For 10 films that contain magnesium, the surface energy and band gap were calculated with PBEsol, using GPAW 26.7.0, and the results are collected in the following table.

| crystal | crystal structure | film | surface energy (J/m²) | band gap (eV) |
|---|---|---|---|---|
| MgGeN2(100) | Pna2_1 | 11.0 Å | 1.800 | 1.41 |
| Mg3Bi2(11-20) | P-3m1 | 7.0 Å | 0.562 | 0.00 |
| MgZn4S5(100) | I-4 | 4.3 Å | 0.789 | 2.16 |
| MgAl(001) | Fd-3m | 8.5 Å | 0.920 | 0.00 |
| SrCaMg4(10-10) | P6_3mc | 5.5 Å | 0.629 | 0.00 |
| MgTe(11-20) | wurtzite | 11.4 Å | 0.339 | 2.63 |
| MgTiNi2Bi2(11-20) | R3m | 6.4 Å | 1.228 | 0.00 |
| MgZnO2(100) | Pmn2_1 | 9.8 Å | 1.240 | 2.10 |
| Mg3Cd(111) | Cu3Au type | 10.2 Å | 0.618 | 0.00 |
| Mg2CdO3(110) | I4/mmm | 8.9 Å | 0.652 | 1.44 |

MgGeN2(100) stands at the upper end of the range, with a surface energy of 1.800 J/m², and MgTe(11-20) at the lower end, with 0.339 J/m². Within this set of crystals, the band gap does not appear to depend on the surface energy in any systematic way. MgTiNi2Bi2(11-20) and MgZnO2(100) have nearly the same surface energy, 1.228 J/m² and 1.240 J/m², yet clearly different values of band gap, 0.00 eV and 2.10 eV.